## Electron affinity, ionisation energy and band gap of films with (11-20) faces

The table below lists the electron affinity, ionisation energy and band gap of 18 films with (11-20) faces, all calculated with HSE06@PBE in GPAW 26.7.0. The crystal structures were relaxed beforehand with r2SCAN.

| crystal | crystal structure | film | electron affinity (eV) | ionisation energy (eV) | band gap (eV) |
|---|---|---|---|---|---|
| GeTe(11-20) | R3m | 8.4 Å | 3.909 | 4.959 | 1.049 |
| InAlSb2(11-20) | P3m1 | 6.7 Å | 4.203 | 5.280 | 1.077 |
| In3AsP2(11-20) | P3m1 | 6.3 Å | 4.312 | 5.506 | 1.194 |
| AlGaBAs3(11-20) | P3m1 | 7.7 Å | 3.988 | 5.426 | 1.438 |
| GaP(11-20) | wurtzite | 5.7 Å | 4.309 | 6.122 | 1.814 |
| MgCdS2(11-20) | R-3m | 7.6 Å | 4.016 | 5.870 | 1.854 |
| ZnCdHgTe3(11-20) | P3m1 | 6.7 Å | 3.653 | 5.592 | 1.940 |
| Rb2PdC2(11-20) | P-3m1 | 10.7 Å | 1.178 | 3.192 | 2.014 |
| Mg2PCl(11-20) | P-6m2 | 6.7 Å | 2.980 | 5.375 | 2.395 |
| ZnHgSeS(11-20) | P3m1 | 6.1 Å | 3.973 | 6.523 | 2.550 |
| SiSn(11-20) | wurtzite | 6.3 Å, H-capped | 2.822 | 5.389 | 2.568 |
| MgCdTe2(11-20) | R3m | 9.2 Å | 3.409 | 6.007 | 2.598 |
| MgCdSe2(11-20) | R3m | 6.5 Å | 3.570 | 6.412 | 2.842 |
| ZnBeCdSe3(11-20) | P3m1 | 7.9 Å | 3.542 | 6.393 | 2.850 |
| NaYS2(11-20) | R-3m | 9.8 Å | 2.348 | 5.386 | 3.038 |
| MgZnSeS(11-20) | R3m | 8.0 Å | 3.183 | 6.721 | 3.538 |
| SiC(11-20) | wurtzite | 7.7 Å, H-capped | 1.701 | 5.743 | 4.042 |
| CsAsF6(11-20) | R-3 | 3.7 Å | 2.489 | 10.834 | 8.346 |

As a rough rule in this table, the electron affinity is smaller for crystals whose band gap is larger, although not every pair follows it. The trend breaks for ZnBeCdSe3(11-20) relative to Rb2PdC2(11-20), where a larger band gap (2.850 eV rather than 2.014 eV) comes with an electron affinity that is larger, namely 3.542 eV rather than 1.178 eV. The same happens with GaP(11-20) and GeTe(11-20), where GaP(11-20) has a larger band gap of 1.814 eV against 1.049 eV for GeTe(11-20) and still ends up with a larger electron affinity, 4.309 eV as opposed to 3.909 eV. Of all the entries, In3AsP2(11-20) shows the largest electron affinity (4.312 eV) and Rb2PdC2(11-20) the smallest (1.178 eV).